**Computed longitudinal speed of sound and Poisson's ratio in crystals that contain nitrogen**

Shown below are 11 crystals that contain nitrogen with their longitudinal speed of sound and Poisson's ratio. All values were calculated with RPBE using VASP.

```json
[
  {"crystal": "AlN", "structure": "rock salt", "longitudinal speed of sound (km/s)": 11.4, "Poisson's ratio": 0.169},
  {"crystal": "HfN", "structure": "rock salt", "longitudinal speed of sound (km/s)": 5.8, "Poisson's ratio": 0.258},
  {"crystal": "TiN", "structure": "rock salt", "longitudinal speed of sound (km/s)": 9.7, "Poisson's ratio": 0.230},
  {"crystal": "WN2", "structure": "P-6m2", "longitudinal speed of sound (km/s)": 7.3, "Poisson's ratio": 0.235},
  {"crystal": "ScN", "structure": "rock salt", "longitudinal speed of sound (km/s)": 9.6, "Poisson's ratio": 0.190},
  {"crystal": "WPN", "structure": "P3m1", "longitudinal speed of sound (km/s)": 6.5, "Poisson's ratio": 0.253},
  {"crystal": "CrN", "structure": "rock salt", "longitudinal speed of sound (km/s)": 7.8, "Poisson's ratio": 0.264},
  {"crystal": "Sc3AlN4", "structure": "Pm-3m", "longitudinal speed of sound (km/s)": 9.8, "Poisson's ratio": 0.190},
  {"crystal": "ScAl3N4", "structure": "Pm-3m", "longitudinal speed of sound (km/s)": 10.7, "Poisson's ratio": 0.184},
  {"crystal": "ZrN", "structure": "rock salt", "longitudinal speed of sound (km/s)": 7.8, "Poisson's ratio": 0.252},
  {"crystal": "ScAlN2", "structure": "P4/mmm", "longitudinal speed of sound (km/s)": 10.2, "Poisson's ratio": 0.190}
]
```

The Poisson's ratio ranges from 0.169 for AlN to 0.264 for CrN. On the whole, the crystals whose Poisson's ratio is higher are those whose longitudinal speed of sound is lower. One counterexample is CrN, whose Poisson's ratio of 0.264 is higher than that of WPN (0.253), although its longitudinal speed of sound, 7.8 km/s, is higher than the 6.5 km/s of WPN. The series TiN 0.230, ZrN 0.252, HfN 0.258 differs only in one element, taken from successive rows of the same group. The Poisson's ratio rises with each step. Of the crystals listed, 4 contain aluminium. Their mean Poisson's ratio is 0.183, while that of the others is 0.240.